Each row is one of 8 crystals of space group P4/mmm, and the columns give its density and volume per atom as calculated with PBEsol using the unnamed plane-wave code.

| crystal | density (g/cm³) | volume per atom (Å³) |
|---|---|---|
| LiZnPt6 | 18.042 | 14.30 |
| Th2AsP | 10.518 | 22.50 |
| Fe4Co3Pd | 9.084 | 11.58 |
| Ti3W | 8.396 | 16.19 |
| Al5Rh2Ru3 | 8.134 | 13.15 |
| HfTi3N4 | 7.907 | 9.93 |
| SrCdO2 | 6.501 | 14.82 |
| CaCuS2 | 3.617 | 19.25 |

Start with the extremes: the volume per atom is largest for Th2AsP, at 22.50 Å³, and smallest for HfTi3N4, at 9.93 Å³. Sorting by density does not sort the crystals by volume per atom in any clear way, so the two seem unrelated in this table. Density is the mean atomic mass divided by the volume per atom. With mass in u and volume in Å³, multiply by 1.6605 to get g/cm³.